## Calculated minimum direct gap, effective electron mass, density and effective hole mass of crystals that contain arsenic

The minimum direct gap, effective electron mass, density and effective hole mass of 17 crystals that contain arsenic in this table come from PBE calculations in GPAW 26.7.0.

| crystal | structure | minimum direct gap (eV) | electron mass (mₑ) | density (g/cm³) | hole mass (mₑ) |
|---|---|---|---|---|---|
| BAs | zinc blende | 3.262 | 0.30 | 5.1 | 0.232 |
| Zn2As2O7 | C2/m | 2.183 | 0.27 | 4.7 | 1.655 |
| Li6AsP | P-6m2 | 1.982 | 0.29 | 2.0 | 0.519 |
| Al4AsP3 | Amm2 | 1.474 | 0.31 | 2.7 | 0.305 |
| NaAlAsI | Fmmm | 1.356 | 0.16 | 3.7 | 1.088 |
| AgHgAsS3 | Cc | 1.296 | 0.54 | 5.6 | 1.147 |
| PbAs2S4 | Pnma | 0.932 | 0.26 | 4.9 | 0.860 |
| Al4Sb3As | P-43m | 0.877 | 0.17 | 4.0 | 0.166 |
| AlGa2As2P | P3m1 | 0.821 | 0.06 | 4.2 | 0.129 |
| Al2GaSbAs2 | Cm | 0.692 | 0.06 | 4.3 | 0.137 |
| AlIn4AsP4 | Cm | 0.604 | 0.06 | 4.4 | 0.136 |
| In2BAsP2 | Imm2 | 0.507 | 0.28 | 4.9 | 0.102 |
| Al4SbAs2P | P3m1 | 0.489 | 0.17 | 3.5 | 0.271 |
| Ga3As2P | P3m1 | 0.479 | 0.03 | 4.7 | 0.083 |
| Al2GaIn2As5 | Cm | 0.384 | 0.03 | 4.7 | 0.079 |
| AlGa5As6 | R3 | 0.371 | 0.03 | 4.8 | 0.078 |
| AlGa5As6 | P3m1 | 0.322 | 0.02 | 4.8 | 0.059 |

Where the effective hole mass is larger, the minimum direct gap is usually larger too. AgHgAsS3 does not fit this trend. Its effective hole mass is larger than that of BAs (1.147 mₑ against 0.232 mₑ), yet its minimum direct gap is smaller (1.296 eV against 3.262 eV).